# Screening of crystals of three elements: product of resistivity and mean free path, minimum optical phonon frequency and longitudinal speed of sound

This table reports calculated product of resistivity and mean free path, minimum optical phonon frequency and longitudinal speed of sound for 7 crystals of three elements. All values come from PBEsol calculations performed in the unnamed plane-wave code.

```
crystal,resistivity × mean free path (×10⁻¹⁶ Ω m²),min. optical phonon at Γ (cm⁻¹),longitudinal speed of sound (km/s)
TiNbAl4 (Amm2),15.509,193,7.432
Ta2AlC (R3m),13.194,138,5.681
Ti2AlRu (Heusler),12.395,141,5.864
VWC (Pmn2_1),9.849,138,6.653
TiAl2Ru3 (P4/mmm),7.598,121,6.675
Al2RhRu (P4/mmm),10.652,153,6.828
NbCo2Mo (Cmmm),5.671,64,6.081
```

In the majority of cases, the crystals of higher minimum optical phonon frequency are also those of larger product of resistivity and mean free path. An exception is Al2RhRu. Its minimum optical phonon frequency (153 cm⁻¹) is higher than that of Ta2AlC (138 cm⁻¹), yet its product of resistivity and mean free path, 10.652 ×10⁻¹⁶ Ω m², is smaller than the 13.194 ×10⁻¹⁶ Ω m² of Ta2AlC. The minimum optical phonon frequency ranges from 64 cm⁻¹ for NbCo2Mo to 193 cm⁻¹ for TiNbAl4.